**The maximum gap near the Fermi level and maximum atomic spin moment of point defects in crystals that contain indium**

For 7 point defects in crystals that contain indium, the table gives the maximum gap near the Fermi level and maximum atomic spin moment as calculated with r2SCAN+rVV10. The calculations were run in VASP 6.6.1. The calculations start from structures that were relaxed earlier with PBE.

| crystal | crystal structure | defect | max. gap near the Fermi level (eV) | max. spin moment of an atom (μB) |
|---|---|---|---|---|
| AlIn3N4 | Pm | In vacancy (site 2 of 3), cell of 31 atoms | 0.314 | 0.5 |
| YScInN3 | P-3m1 | 5.56% C | 0.505 | 0.2 |
| AlInCu2O4 | C2/m | 25% Pd | 0.203 | 0.5 |
| Al3GaInN5 | R3m | Pb-doped, cell of 40 atoms | 0.534 | 0.3 |
| InNi2SbO6 | R3 | 25% Zn | 0.923 | 1.7 |
| ScInN2 | R-3m | In vacancy, +2% biaxial strain in the (0001) plane, cell of 27 atoms | 2.105 | 0.3 |
| AlInO3 | Imma | 16.7% N | 1.401 | 0.6 |

In this table, the maximum atomic spin moment and the maximum gap near the Fermi level show no clear relation to each other. The largest maximum gap near the Fermi level in the table belongs to the In vacancy in ScInN2 (2.105 eV), and the smallest to AlInCu2O4 with 25% Pd (0.203 eV).